**Calculated band gap and ionisation energy of films that contain aluminium**

Here are 10 films that contain aluminium with their band gap and ionisation energy, all calculated with LAK in VASP. For the structures, I rely on relaxations done with PBEsol before the present calculations.

```
crystal           crystal structure                     film  band gap (eV)  ionisation energy (eV)
AlInP2(11-20)                   R3m                    8.0 Å           1.99                    5.93
AlIn2P3(010)                   Imm2                   18.2 Å           1.84                    5.70
Al6SbAs2P3(100)                  C2                   12.0 Å           1.39                    5.58
InAlN2(11-20)                   R3m                    8.3 Å           1.29                    5.34
AlBN2(11-20)                   P3m1                    5.7 Å           2.75                    5.29
Al3Sb2As(11-20)                P3m1                   10.6 Å           0.97                    5.15
Al2GaInSb4(010)                  Cm                    8.8 Å           0.99                    4.87
Al2Ga3Sb5(11-20)                R3m                    8.7 Å           0.92                    4.80
AlIn2Sb2P(010)                 Imm2                   11.0 Å           0.64                    4.65
Al2GaSbP2(010)                    –  12 Å, Sb at the surface           0.52                    4.31
```

On the whole, the band gap rises with the ionisation energy: where the ionisation energy is higher, the band gap tends to be larger too. AlIn2P3(010) and AlBN2(11-20) go against this: AlIn2P3(010) has the higher ionisation energy (5.70 eV against 5.29 eV), yet its band gap is smaller, 1.84 eV against 2.75 eV. Compare InAlN2(11-20) and AlBN2(11-20). Their ionisation energy is nearly equal, 5.34 eV against 5.29 eV, yet the band gap is 1.29 eV for the one and 2.75 eV for the other.